### Table of outward shift of the neighbours, maximum shift of a host atom and maximum gap near the Fermi level for point defects in crystals that contain arsenic

All entries in the table come from PBEsol calculations in Quantum ESPRESSO and give the outward shift of the neighbours, maximum shift of a host atom and maximum gap near the Fermi level of 6 point defects in crystals that contain arsenic.

```
crystal,crystal structure,defect,mean outward shift of neighbours (Å),max. shift of a host atom (Å),max. gap near the Fermi level (eV)
GaB5As6,Pmm2,"B-on-As antisite (site 3 of 4), cell of 24 atoms",-0.2,0.278,0.202
AlIn3As2P2,Pm,"Al-on-In antisite (site 3 of 3), cell of 32 atoms",-0.1,0.141,0.531
Li4Zn4As3P,P-43m,"Zn vacancy, cell of 23 atoms",0.0,0.156,0.899
In4AsP3,Amm2,"P vacancy (site 1 of 2), cell of 31 atoms",-0.2,0.737,0.286
BaZnAsF,P4/nmm,"As vacancy, cell of 31 atoms",-0.2,0.156,0.588
BAsO4,I-4,"As-on-B antisite, cell of 30 atoms",0.3,0.793,2.687
```

In most cases, the larger the outward shift of the neighbours, the larger the maximum gap near the Fermi level. Exceptions exist. One is the Al-on-In antisite in AlIn3As2P2, whose outward shift of the neighbours of -0.1 Å is larger than the -0.2 Å of the As vacancy in BaZnAsF, while its maximum gap near the Fermi level of 0.531 eV is smaller than the 0.588 eV of the As vacancy in BaZnAsF. The largest maximum gap near the Fermi level in the table belongs to the As-on-B antisite in BAsO4 (2.687 eV), the smallest maximum gap near the Fermi level to the B-on-As antisite in GaB5As6 (0.202 eV).